Let me start with what is in the table: 10 crystals of space group P-6m2 that contain oxygen and their mean nearest-neighbour distance, density of states near the Fermi level and formation energy, each value from a VASP 6.6.1 calculation with PBE.

| crystal | mean nearest-neighbour distance (Å) | DOS within 0.2 eV of the Fermi level (states/eV per atom) | formation energy (eV/atom) |
|---|---|---|---|
| Li2MnZnO4 | 1.91 | 0.493 | -1.657 |
| Li2TaZnO4 | 1.96 | 0.082 | -2.049 |
| In2CdGeO6 | 2.02 | 0.087 | -1.293 |
| Na2NbAuO4 | 2.07 | 0.161 | -1.501 |
| Li6CO | 2.09 | 0.111 | -0.372 |
| Li2SeO | 2.23 | 0.151 | -0.945 |
| Ta2CO | 2.25 | 0.040 | -1.122 |
| Na6CO | 2.54 | 0.330 | 0.156 |
| Na6SiO | 2.70 | 0.329 | -0.191 |
| Na6GeO | 2.71 | 0.337 | -0.264 |

Most of the time, the crystal with the larger mean nearest-neighbour distance is also the one with the higher formation energy. One exception is Ta2CO against Li6CO: Ta2CO has the larger mean nearest-neighbour distance (2.25 Å against 2.09 Å), yet its formation energy is lower, -1.122 eV/atom against -0.372 eV/atom.

For Na6CO 2.54 Å, Na6SiO 2.70 Å, Na6GeO 2.71 Å, where one element steps down a group, the mean nearest-neighbour distance increases from each crystal to the next. In mean nearest-neighbour distance, Na2NbAuO4 and Li6CO are almost level, 2.07 Å against 2.09 Å. In formation energy they are clearly apart, -1.501 eV/atom against -0.372 eV/atom.

Some of these crystals exist only on paper, and calculations of this kind cannot tell whether all of them can be made.